Computed values of work function and density of states near the Fermi level: films that contain germanium

Calculations with PW91 in SIESTA gave the work function and density of states near the Fermi level shown here for 7 films that contain germanium. The crystal structures were relaxed beforehand with PBEsol.

| crystal | crystal structure | film | work function (eV) | DOS within 0.2 eV of the Fermi level (states/eV per atom) |
|---|---|---|---|---|
| Pd2SiGe(100) | P2_1 | 4.9 Å | 4.49 | 0.27 |
| CoPtSiGe(100) | Pmn2_1 | 5.2 Å | 4.63 | 0.57 |
| GeSb2Te4(10-11) | R-3m | 3.7 Å | 4.84 | 0.50 |
| WMoSi3Ge(110) | P4mm | 4.6 Å | 4.39 | 0.74 |
| MoGe2(001) | Pnma | 17.1 Å | 3.70 | 0.31 |
| MnRh2Ge(110) | Heusler | 4.3 Å | 4.42 | 0.61 |
| NiPtGe2(010) | Pmc2_1 | 17.9 Å | 4.54 | 0.43 |

In this set, the density of states near the Fermi level shows no clear dependence on the work function.